We calculated the longitudinal speed of sound, formation energy and bulk modulus of 15 crystals that contain tungsten with PET-MAD-S 1.6, using UPET. The results are collected in the table.

| crystal | longitudinal speed of sound (km/s) | formation energy (eV/atom) | bulk modulus (GPa) |
|---|---|---|---|
| WS3 (P6/mmm) | 5.654 | −0.155 | 84.3 |
| TaWSi3Ge (Cm) | 5.950 | −0.242 | 168.8 |
| ZrTi2WSi8 (Amm2) | 6.697 | −0.421 | 140.1 |
| ScHfVW2Mo (Cm) | 4.725 | −0.074 | 161.8 |
| Nb3W5 (Im-3m) | 4.439 | −0.029 | 184.8 |
| Ti6V3WSi6 (P312) | 7.222 | −0.772 | 155.8 |
| NbW2MoSi8 (P2/m) | 7.140 | −0.388 | 186.0 |
| WMoSiC (P3m1) | 6.503 | −0.140 | 260.7 |
| VWB4 (Pmmm) | 7.208 | −0.449 | 252.4 |
| W2MoSi5Ge (Fmm2) | 6.692 | −0.280 | 191.6 |
| TaWSi4 (C2/m) | 6.235 | −0.341 | 171.4 |
| NbAl10W (P321) | 6.431 | −0.207 | 112.2 |
| RuWMo2 (Heusler) | 4.746 | 0.191 | 208.0 |
| W2MoSi3Ge3 (Cm) | 6.239 | −0.130 | 185.9 |
| W3P2N (R32) | 5.702 | −0.114 | 266.1 |

As a tendency, a higher formation energy went with a lower longitudinal speed of sound in this table. An exception to this was found in WMoSiC compared with TaWSi3Ge: −0.140 eV/atom against −0.242 eV/atom for the formation energy, which is higher for WMoSiC, but 6.503 km/s against 5.950 km/s for the longitudinal speed of sound, which is higher for WMoSiC. The trend also failed for NbAl10W and TaWSi4. Although NbAl10W had a higher formation energy than TaWSi4 (−0.207 eV/atom vs. −0.341 eV/atom), the longitudinal speed of sound of NbAl10W (6.431 km/s) was higher than that of TaWSi4 (6.235 km/s).